We calculated the lattice parameter a and density of 9 crystals of space group P4/mmm that contain sulfur with LAK, using VASP. The results are shown in the table below.

```
crystal  a (Å)  density (g/cm³)
Pb2SeS   4.382             7.34
CdPbS2   4.139             6.38
TiPbSO2  3.989             6.68
CrSO6    3.540             3.42
MgCdS2   3.822             4.22
Pb2TeS   4.539             7.21
HfPbSO2  4.132             8.43
Mg3ZnS4  3.668             3.17
SnPbSO2  4.113             7.47
```

Among these crystals, the lattice parameter a is largest for Pb2TeS, where it reaches 4.539 Å. It is smallest for CrSO6, at 3.540 Å. The lattice parameter a and the density tend to go together here. In most cases, a crystal whose lattice parameter a is larger also has a density that is higher, although there can be exceptions. Pb2TeS does not follow this pattern. Its lattice parameter a of 4.539 Å is larger than the 4.132 Å of HfPbSO2, yet its density, 7.21 g/cm³, is lower than that of HfPbSO2 (8.43 g/cm³). We find another exception in CdPbS2 and SnPbSO2. Although the lattice parameter a is larger for CdPbS2 (4.139 Å) than for SnPbSO2 (4.113 Å), the density of CdPbS2, 6.38 g/cm³, is lower than that of SnPbSO2, which is 7.47 g/cm³. The 6 crystals that contain lead have a mean lattice parameter a of 4.216 Å, while the rest have a mean of 3.677 Å.